Minimum direct gap, electron affinity and ionisation energy across a set of films that contain sulfur

Here we look at 9 films that contain sulfur. For each one, the minimum direct gap, electron affinity and ionisation energy were computed with PBEsol+D3(BJ), using GPAW 26.7.0, and the results are collected in the table. The geometry of each crystal comes from an earlier relaxation with PBE, a separate method.

```
crystal	crystal structure	film	minimum direct gap (eV)	electron affinity (eV)	ionisation energy (eV)
SiS2(110)	I-42d	8.0 Å	2.34	4.4	6.76
MgZnSeS(11-20)	P3m1	10.1 Å	2.36	3.7	6.08
Zn2SeS(11-20)	P3m1	4.0 Å	2.99	3.1	6.08
Zn2CdS3(100)	I-4m2	7.9 Å	1.93	4.1	6.04
ZnCdSeS(11-20)	P3m1	6.2 Å	1.98	4.0	6.02
Cd3TeSeS(11-20)	P3m1	8.8 Å	1.29	4.3	5.64
Hg3TeS2(110)	–	7 Å, S at the surface	0.36	5.3	5.62
CdHgTeS(11-20)	P3m1	8.9 Å	1.07	4.5	5.58
Cd3Te2S(10-10)	–	12 Å, S at the surface	0.89	4.7	5.58
```

Splitting the table helps here. Crystals that contain tellurium, 4 in all, average 5.61 eV in ionisation energy, and the rest average 6.20 eV. Sort the rows by minimum direct gap and the ionisation energy mostly climbs along with it, so a larger minimum direct gap usually means a higher ionisation energy. Zn2SeS(11-20) and SiS2(110) run against this tendency. Zn2SeS(11-20) has the larger minimum direct gap of the two (2.99 eV and 2.34 eV), while its ionisation energy is lower (6.08 eV and 6.76 eV).